# Screening of films that contain zinc: ionisation energy and minimum direct gap

Calculations with r2SCAN+rVV10 in VASP 6.6.1 provided the ionisation energy and minimum direct gap of 7 films that contain zinc, which are presented in the following table. Prior to these calculations, all structures were relaxed with PBE.

| crystal | crystal structure | film | ionisation energy (eV) | minimum direct gap (eV) |
|---|---|---|---|---|
| ZnSnAs2(11-20) | P3m1 | 8.4 Å | 5.2 | 0.71 |
| Zn4SeS3(010) | Cm | 7.8 Å | 6.3 | 2.73 |
| MgZnO2(11-20) | P3m1 | 9.9 Å | 6.0 | 2.47 |
| CaZn2As2(10-11) | P-3m1 | 12.9 Å | 4.9 | 1.05 |
| ZnAlInS4(11-20) | R3m | 9.9 Å | 6.0 | 1.69 |
| MgZnTe2(11-20) | P3m1 | 6.7 Å | 5.9 | 2.69 |
| Zn4TeSe2S(11-20) | P3m1 | 4.1 Å | 6.2 | 3.19 |

Among the crystals in the table, Zn4SeS3(010) has the highest ionisation energy, at 6.3 eV, and CaZn2As2(10-11) has the lowest ionisation energy, at 4.9 eV. The data suggest a general tendency: where the minimum direct gap is larger, the ionisation energy is usually higher too. MgZnTe2(11-20) and ZnAlInS4(11-20) go against this tendency. MgZnTe2(11-20) has the larger minimum direct gap of the two (2.69 eV against 1.69 eV). Yet its ionisation energy is lower: 5.9 eV against 6.0 eV. Crystals that contain sulfur, 3 in number, show a mean ionisation energy of 6.2 eV, while the others show 5.5 eV.